Volume per atom, density, formation energy and Poisson's ratio of crystals of three elements

The table lists volume per atom, density, formation energy and Poisson's ratio for 8 crystals of three elements, all calculated with SevenNet-l3i5 in SevenNet.

```
crystal	structure	volume per atom (Å³)	density (g/cm³)	formation energy (eV/atom)	Poisson's ratio
NbMoN2	P-6m2	10.57	8.52	-0.59	0.380
AlCo6Mo	P-6m2	11.45	8.64	-0.17	0.361
TiNiSi2	P4/mmm	12.87	5.25	-0.51	0.324
Ca4ZnO5	R-3m	13.28	3.82	-2.60	0.338
TaNbC	P3m1	14.19	11.15	-0.58	0.332
BaCaH4	Pmn2_1	15.12	3.32	-0.48	0.305
MgSiAs2	Pna2_1	24.23	3.46	-0.32	0.348
In6As5P	P3m1	29.12	5.20	-0.23	0.300
```

The Poisson's ratio is highest for NbMoN2 (0.380) and lowest for In6As5P (0.300). In most cases, the volume per atom is smaller where the Poisson's ratio is higher. Against the trend, the volume per atom of MgSiAs2 (24.23 Å³) is larger than that of TiNiSi2 (12.87 Å³), even though the Poisson's ratio of MgSiAs2 is higher, 0.348 against 0.324.